**Calculated surface energy, maximum atomic spin moment, band gap and mean nearest-neighbour distance of films that contain oxygen**

For 6 films that contain oxygen, the table gives the surface energy, maximum atomic spin moment, band gap and mean nearest-neighbour distance. The calculations used PBEsol as implemented in the unnamed plane-wave code.

| crystal | crystal structure | film | surface energy (J/m²) | max. spin moment of an atom (μB) | band gap (eV) | mean nearest-neighbour distance (Å) |
|---|---|---|---|---|---|---|
| Mg4VO5(001) | I4/m | 6.4 Å | 1.054 | 2.26 | 0.000 | 2.103 |
| Ba3IrO6(010) | C2/m | 6.0 Å | 0.596 | 1.15 | 0.203 | 2.108 |
| HfVO4(001) | P2_1 | 5.0 Å | 2.395 | 0.77 | 0.000 | 1.929 |
| MgVO3(110) | Cmcm | 9.3 Å | 1.194 | 0.75 | 0.443 | 1.777 |
| Zn2CuAs2O8(001) | P-1 | 12.6 Å | 0.289 | 0.60 | 0.738 | 1.753 |
| Nb2Cu3O8(010) | P-1 | 4.8 Å | 1.267 | 0.59 | 0.324 | 1.853 |

Crystals that contain vanadium (3 of them) have a mean band gap of 0.148 eV, compared with 0.422 eV for the others. There is a tendency for the mean nearest-neighbour distance to decrease as the band gap increases. For Ba3IrO6(010) and HfVO4(001) the order is not as expected. Ba3IrO6(010) has a larger band gap (0.203 eV against 0.000 eV) and a larger mean nearest-neighbour distance (2.108 Å against 1.929 Å).